**Calculated surface energy and mean nearest-neighbour distance for films that contain silver**

We calculated surface energy and mean nearest-neighbour distance for 13 films that contain silver with EAM, using LAMMPS. The table gives the results.

```
crystal      crystal structure    film  surface energy (J/m²)  mean nearest-neighbour distance (Å)
Ag2Au(0001)          CdI2 type   7.2 Å                  0.782                                2.845
MgAg2(110)                C2/m   8.9 Å                  0.803                                2.841
AgAu(101)               P4/mmm   7.2 Å                  0.952                                2.776
Al3Ag(001)                C2/m  14.4 Å                  1.027                                2.830
Ag3Pd(100)              I4/mmm   8.2 Å                  1.102                                2.786
Al4Ag(100)                C2/m   8.2 Å                  1.104                                2.737
AlAg(100)                 P2/m  13.5 Å                  1.113                                2.808
Ag3Au(001)                C2/m  14.7 Å                  1.162                                2.821
CoAg(11-20)               R-3m   6.8 Å                  1.327                                2.567
Ag2Pd(100)                C2/m   8.5 Å                  1.390                                2.750
AgW2(010)                 Fmmm   8.9 Å                  1.854                                2.734
Zr2Ag(001)              I4/mmm   6.1 Å                  1.953                                2.909
ZrAg(001)               P4/nmm  13.1 Å                  2.209                                2.897
```

The highest surface energy is found for ZrAg(001) and the lowest surface energy for Ag2Au(0001), at 2.209 J/m² and 0.782 J/m². The mean nearest-neighbour distance varies without clear regard to the surface energy. The mean surface energy is 0.965 J/m² for the 3 crystals that contain gold and 1.388 J/m² for the remainder.